Below are calculated band gap, volume per atom and density for 6 crystals of two elements. The method throughout is PBE+D3(BJ)+SOC, and the code is the unnamed code. Keep in mind that the mean atomic mass is fixed by the formula and is not an output of the calculations.

```
crystal          mean atomic mass (u)  band gap (eV)  volume per atom (Å³)  density (g/cm³)
SiO2 (P4_2/mnm)                  20.0            5.3                  7.90             4.21
GeO2 (P4_2/mnm)                  34.9            1.4                  9.58             6.04
TiO2 (P4_2/mnm)                  26.6            1.9                 10.46             4.23
SnO2 (P4_2/mnm)                  50.2            0.8                 12.37             6.75
ZrO2 (P4_2/mnm)                  41.1            3.6                 12.87             5.30
AgAu7 (Pmmm)                    185.8            0.0                 17.06            18.08
```

Crystals with a higher mean atomic mass tend to have a larger volume per atom as well, though this is a tendency and not a strict rule. For GeO2 and TiO2 the rule breaks down. The mean atomic mass is 34.9 u for GeO2 and 26.6 u for TiO2, while the volume per atom is 9.58 Å³ for GeO2 and 10.46 Å³ for TiO2, so the volume per atom of GeO2 is smaller. The volume per atom ranges from 7.90 Å³ for SiO2 up to 17.06 Å³ for AgAu7. For SiO2 7.90 Å³, GeO2 9.58 Å³, SnO2 12.37 Å³, where one element steps down its group, the volume per atom climbs steadily from one member to the next.